For 10 crystals that contain silicon, the density and volume per atom were calculated with PBE in VASP. The results follow. The mean atomic mass follows directly from each formula and is not a calculated quantity.

| crystal | structure | density (g/cm³) | mean atomic mass (u) | volume per atom (Å³) |
|---|---|---|---|---|
| Al3Si2I | P321 | 2.1 | 44 | 34.99 |
| SiTe | wurtzite | 4.1 | 78 | 31.78 |
| SiTe3 | Cu3Au type | 6.5 | 103 | 26.11 |
| SiCl | rock salt | 2.3 | 32 | 23.42 |
| Si2Cl | antifluorite | 2.4 | 31 | 21.03 |
| SiAs5 | F-43m | 5.6 | 67 | 20.01 |
| RuSi6 | P-3m1 | 3.3 | 39 | 19.40 |
| HfCuSi3 | cubic perovskite | 6.1 | 65 | 17.89 |
| ZrRuSi4 | P6/mmm | 5.7 | 51 | 14.90 |
| Al3SiNO | P2/m | 2.6 | 23 | 14.64 |

Crystals with a higher density tend to have a higher mean atomic mass as well. Al3SiNO and Al3Si2I depart from this. Al3SiNO has the higher density (2.6 g/cm³ against 2.1 g/cm³), yet its mean atomic mass is lower (23 u against 44 u).

The lower density of Al3Si2I follows from the room its atoms occupy, 34.99 Å³ per atom against 14.64 Å³ for Al3SiNO. This outweighs their greater mass, since density is mean atomic mass divided by volume per atom. The same holds for HfCuSi3 relative to SiTe. At 6.1 g/cm³, its density is higher than the 4.1 g/cm³ of SiTe, yet its mean atomic mass, 65 u, is lower than the 78 u of SiTe. Density is the mean atomic mass over the volume per atom. The atoms of SiTe are heavier, but its volume per atom, 31.78 Å³, exceeds that of HfCuSi3, 17.89 Å³, by enough to make SiTe the less dense crystal. The highest density in the table belongs to SiTe3 (6.5 g/cm³), the lowest to Al3Si2I (2.1 g/cm³).